Densities of states near the Fermi level of crystals of three elements

Let us work through a set of 10 crystals of three elements. Their densities of states near the Fermi level were calculated with FLEUR at the LDA level and are listed below. All crystal structures were first relaxed with PBEsol, and the calculations were then done on those structures. The mean atomic mass needs no calculation of the electronic structure. The formula is enough to give it.

\begin{tabular}{lrr}
\hline
crystal & mean atomic mass (u) & DOS within 0.2 eV of the Fermi level (states/eV per atom) \\
\hline
YFe2Si2 (I4/mmm) & 51.35 & 0.87 \\
TaCo2Rh (P4/mmm) & 100.43 & 0.87 \\
Cr2AlC (P6\_3/mmc) & 35.75 & 0.82 \\
Hg2TeS (R-3m) & 140.21 & 0.54 \\
TaMo2N3 (P-62m) & 69.15 & 0.53 \\
Pd3Bi2Te2 (R-3m) & 141.77 & 0.42 \\
InCuO3 (R3m) & 45.27 & 0.37 \\
ZrNb2C3 (P-3m1) & 52.18 & 0.31 \\
MgAgSb (half-Heusler) & 84.64 & 0.17 \\
HfTi2C3 (I4/mmm) & 51.71 & 0.14 \\
\hline
\end{tabular}

The density of states near the Fermi level and the mean atomic mass do not seem to follow each other here in any clear way.